# Calculated band gap, maximum zone-centre phonon frequency without LO shift and volume per atom of crystals of space group R-3

Below are 6 crystals of space group R-3. Their band gap, maximum zone-centre phonon frequency without LO shift and volume per atom come from HSE06+D3 calculations run in VASP.

| crystal | band gap (eV) | max. phonon at Γ, no LO shift (cm⁻¹) | volume per atom (Å³) |
|---|---|---|---|
| Cu2GeCl6 | 2.1 | 306 | 22.16 |
| Cu2SnCl6 | 2.3 | 303 | 24.12 |
| Se | 2.4 | 266 | 29.64 |
| ZrCu2Cl6 | 3.1 | 327 | 24.41 |
| S | 3.4 | 498 | 26.03 |
| AsCl3 | 5.1 | 413 | 34.38 |

On the whole, the band gap rises with the maximum zone-centre phonon frequency without LO shift: where the maximum zone-centre phonon frequency without LO shift is higher, the band gap tends to be larger too. This does not hold for Cu2GeCl6 against Se. With 306 cm⁻¹ its maximum zone-centre phonon frequency without LO shift is higher than the 266 cm⁻¹ of Se, but its band gap is smaller: 2.1 eV compared with 2.4 eV. The maximum zone-centre phonon frequency without LO shift is highest for S (498 cm⁻¹) and lowest for Se (266 cm⁻¹).